**Crystals of space group P4/mmm: minimum direct gap and static permittivity**

This table collects 11 crystals of space group P4/mmm together with their minimum direct gap and static permittivity. The values come from calculations with PBE, run in Quantum ESPRESSO.

\begin{tabular}{lrr}
\hline
crystal & minimum direct gap (eV) & static relative permittivity \\
\hline
YHF2 & 4.1 & 7 \\
Li5CuSO2 & 2.4 & 10 \\
K2IBr & 3.4 & 12 \\
ScHF2 & 3.1 & 9 \\
CaCdF4 & 4.2 & 9 \\
MgZnO2 & 2.7 & 18 \\
Rb2BrCl & 4.2 & 10 \\
RbKCl2 & 4.9 & 10 \\
CsRbF2 & 5.2 & 11 \\
K2PtCl4 & 1.8 & 6 \\
BaSrCl4 & 5.1 & 9 \\
\hline
\end{tabular}

The static permittivity runs from 6 for K2PtCl4 up to 18 for MgZnO2. The static permittivity does not follow the minimum direct gap in any clear way for these crystals.